Comparison of single layers that contain sulfur by effective electron mass, mean nearest-neighbour distance and effective hole mass

The table below lists the effective electron mass, mean nearest-neighbour distance and effective hole mass of 12 single layers that contain sulfur. All values were calculated with PBEsol in VASP.

```json
[
  {"crystal": "Pb4TeSeS2", "electron mass (mₑ)": 0.164, "mean nearest-neighbour distance (Å)": 2.766, "hole mass (mₑ)": 0.2},
  {"crystal": "In2SeS", "electron mass (mₑ)": 0.205, "mean nearest-neighbour distance (Å)": 2.580, "hole mass (mₑ)": 3.8},
  {"crystal": "Ta2BiAsS4O4", "electron mass (mₑ)": 0.528, "mean nearest-neighbour distance (Å)": 2.108, "hole mass (mₑ)": 0.3},
  {"crystal": "HfS3", "electron mass (mₑ)": 0.403, "mean nearest-neighbour distance (Å)": 2.327, "hole mass (mₑ)": 0.4},
  {"crystal": "Ga4In2Se3S3", "electron mass (mₑ)": 0.206, "mean nearest-neighbour distance (Å)": 2.401, "hole mass (mₑ)": 2.6},
  {"crystal": "GaIn2Sb3S9", "electron mass (mₑ)": 0.180, "mean nearest-neighbour distance (Å)": 2.568, "hole mass (mₑ)": 0.5},
  {"crystal": "Pb8Te3SeS4", "electron mass (mₑ)": 0.193, "mean nearest-neighbour distance (Å)": 2.782, "hole mass (mₑ)": 0.3},
  {"crystal": "HfPtSe2S2", "electron mass (mₑ)": 0.337, "mean nearest-neighbour distance (Å)": 2.474, "hole mass (mₑ)": 0.2},
  {"crystal": "In4TeSeS2", "electron mass (mₑ)": 0.203, "mean nearest-neighbour distance (Å)": 2.578, "hole mass (mₑ)": 0.3},
  {"crystal": "Ta2BiSbS4O4", "electron mass (mₑ)": 0.509, "mean nearest-neighbour distance (Å)": 2.185, "hole mass (mₑ)": 0.4},
  {"crystal": "WTeS", "electron mass (mₑ)": 0.602, "mean nearest-neighbour distance (Å)": 2.514, "hole mass (mₑ)": 8.4},
  {"crystal": "GeSnSeS", "electron mass (mₑ)": 0.171, "mean nearest-neighbour distance (Å)": 2.529, "hole mass (mₑ)": 0.2}
]
```

The largest effective electron mass in the table belongs to WTeS, at 0.602 mₑ. At the other end, Pb4TeSeS2 has the smallest effective electron mass, at 0.164 mₑ. The effective electron mass mostly runs against the mean nearest-neighbour distance. Crystals whose mean nearest-neighbour distance is larger generally show a smaller effective electron mass. A case that breaks the pattern is In2SeS. Its mean nearest-neighbour distance of 2.580 Å is larger than the 2.529 Å of GeSnSeS, and yet its effective electron mass, at 0.205 mₑ, is larger than the 0.171 mₑ of GeSnSeS.